## Formation energy and maximum atomic spin moment for a set of crystals of space group P3m1

For this exercise we took 6 crystals of space group P3m1 and calculated their formation energy and maximum atomic spin moment with LDA, using GPAW 26.7.0. The results are in the table. We did not calculate the mean atomic mass. It came straight from the formula of each crystal.

\begin{tabular}{lrrr}
\hline
crystal & formation energy (eV/atom) & max. spin moment of an atom (μB) & mean atomic mass (u) \\
\hline
Ti2Cr2SiC3 & -0.4482 & 0.401 & 32.98 \\
Co2Cu11Ag3 & 0.1557 & 1.571 & 71.28 \\
CoNiCu & 0.0571 & 1.483 & 60.39 \\
TaNbCrC3 & -0.3743 & 1.289 & 60.31 \\
CoPtIr & 0.0463 & 1.421 & 148.74 \\
Nb2Cr2SiC3 & -0.2583 & 1.102 & 44.24 \\
\hline
\end{tabular}

Of all the crystals, Co2Cu11Ag3 had the largest maximum atomic spin moment (1.571 μB), while Ti2Cr2SiC3 had the smallest (0.401 μB). When we sorted the crystals by maximum atomic spin moment, the formation energy mostly rose along with it: where the maximum atomic spin moment was larger, the formation energy was usually higher too.

The trend breaks for TaNbCrC3 and Nb2Cr2SiC3. Although the maximum atomic spin moment of TaNbCrC3 is larger (1.289 μB, compared with 1.102 μB for Nb2Cr2SiC3), the formation energy of TaNbCrC3 is lower (-0.3743 eV/atom, compared with -0.2583 eV/atom). The 3 crystals that contain chromium had a mean maximum atomic spin moment of 0.931 μB. For the other crystals the mean was 1.492 μB.

It is worth keeping in mind that these calculations said nothing about whether every crystal here can be made. Some are known only on paper.